**Volume per atom and density calculated for crystals that contain niobium**

For 10 crystals that contain niobium we have calculated the volume per atom and density with PBE, using VASP, and the results are collected in the following table.

```
crystal       structure  volume per atom (Å³)  density (g/cm³)
Nb3Co2NiSi3        P3m1                15.191             6.55
Rb2TaNbO6        P4/mmm                13.477             6.66
KNbCdWO6          F-43m                12.760             6.82
Nb6C5              C2/m                12.239             7.62
ZrNb2N3            C2/m                11.225             7.87
Nb3Ag        Cu3Au type                18.088             8.87
TaNb4C4N           Amm2                11.469             8.90
HfNb2C3            Immm                11.643             9.52
ZrTaNbN3           C2/c                11.252            10.01
Ta3NbV2N6           P-6                10.866            10.46
```

The largest volume per atom in the table belongs to Nb3Ag (18.088 Å³), the smallest to Ta3NbV2N6 (10.866 Å³). On the whole, the volume per atom is smaller where the density is higher. This is a tendency, not a strict law. One departure from the rule is found in Nb3Ag, whose density of 8.87 g/cm³ is higher than the 6.82 g/cm³ of KNbCdWO6, while its volume per atom of 18.088 Å³ is larger than the 12.760 Å³ of KNbCdWO6. Density is the mean atomic mass divided by the volume per atom. For Nb3Ag the volume per atom is larger than for KNbCdWO6, but the mean atomic mass is also larger, 97 u against 52 u, and by enough to make Nb3Ag the denser crystal. The comparison of HfNb2C3 with ZrNb2N3 likewise runs against the trend. The density of HfNb2C3 is higher (9.52 g/cm³ versus 7.87 g/cm³), but its volume per atom of 11.643 Å³ is larger than the 11.225 Å³ of ZrNb2N3. The higher density of HfNb2C3 compared with ZrNb2N3 comes from the mass of its atoms. They average 67 u, against 53 u for ZrNb2N3, and this outweighs the larger volume per atom of HfNb2C3, since density is mean atomic mass over volume per atom.